We calculate the densities of states near the Fermi level of 7 crystals that contain germanium with LDA in GPAW and collect the values in the table below. We take the crystal structures from an earlier relaxation with PBE. We obtain the mean atomic mass from the formula, not from the calculations.

```
crystal,structure,DOS within 0.2 eV of the Fermi level (states/eV per atom),mean atomic mass (u)
Co3PtSi3Ge,R3,0.46,66
VGaGe2,P6_3mc,0.67,66
BaTiGe,P4/nmm,1.43,86
Ga2GeTe4,I-4m2,0.61,103
PtGe2,Pnnm,0.37,113
Ga2Ge2Te5,Cm,0.32,103
Ni4Si3Ge,R3,0.36,49
```

BaTiGe has the highest density of states near the Fermi level in the table, 1.43 states/eV per atom, and Ga2Ge2Te5 the lowest, 0.32 states/eV per atom. Sorting by the mean atomic mass leaves the density of states near the Fermi level without any clear pattern.